Calculated volume per atom and net spin moment per atom of crystals that contain cobalt

For 11 crystals that contain cobalt, the volume per atom and net spin moment per atom were calculated with PBE. The program used was VASP 6.6.1. The table below shows the results.

\begin{tabular}{lrrr}
\hline
crystal & structure & volume per atom (Å³) & net moment per atom (μB) \\
\hline
Ca2Co2NiGe2 & Pmma & 18.1 & 0.04 \\
Ta6Co16Ge7 & Fm-3m & 12.6 & 0.00 \\
LuFe2Co2Pb2 & Pnnm & 18.2 & 0.97 \\
Co6Pb5B2 & P-62m & 15.8 & 0.00 \\
Co10As4P & R-3m & 12.7 & 0.00 \\
Co3Tc & Cu3Au type & 11.3 & 0.45 \\
Lu2Co12Ge7 & P-6 & 13.3 & 0.11 \\
V2Co13Mo11 & R-3m & 12.8 & 0.09 \\
Fe2CoCu & P2/m & 11.6 & 1.68 \\
TlCo2Hg3 & Fd-3m & 19.6 & 0.45 \\
CaCo6As4 & P-6m2 & 13.4 & 0.04 \\
\hline
\end{tabular}

For these crystals, the net spin moment per atom and the volume per atom are not related in any obvious way. Among these crystals, the volume per atom ranges from 11.3 Å³ for Co3Tc to 19.6 Å³ for TlCo2Hg3.